The table lists formation energy, density of states near the Fermi level and volume per atom for 10 crystals of space group P3m1 that contain nitrogen. All values were calculated with RPBE in SIESTA.

```
crystal   formation energy (eV/atom)  DOS within 0.2 eV of the Fermi level (states/eV per atom)  volume per atom (Å³)
CdGeN2                        0.3562                                                        0.2                 14.77
Ga2PN                        −0.1990                                                        0.1                 16.86
Al3PN2                       −0.8148                                                        0.1                 13.69
ZrHfCN                       −1.2439                                                        0.3                 12.67
TiMoN                        −0.8800                                                        0.4                 12.52
HfTiRuN3                     −1.0092                                                        0.5                 10.66
TiWN                         −0.7922                                                        0.4                 12.47
HfTiVN3                      −1.5015                                                        0.5                 10.28
HfTiMoN3                     −1.2189                                                        0.5                 10.73
HfTiWN3                      −1.1211                                                        0.5                 10.74
```

Where the density of states near the Fermi level is higher, the volume per atom is mostly smaller. Compare CdGeN2 with Al3PN2. The density of states near the Fermi level is 0.2 states/eV per atom for CdGeN2 and 0.1 states/eV per atom for Al3PN2. The volume per atom is 14.77 Å³ for CdGeN2 and 13.69 Å³ for Al3PN2, so CdGeN2 has the larger volume per atom despite its higher density of states near the Fermi level. Ga2PN has the largest volume per atom in the table, at 16.86 Å³. HfTiVN3 has the smallest, at 10.28 Å³. Splitting the table, the 6 crystals that contain titanium average 11.23 Å³ in volume per atom. The others average 14.50 Å³.

Whether every crystal here can be made is not shown by these calculations. Some are known only on paper.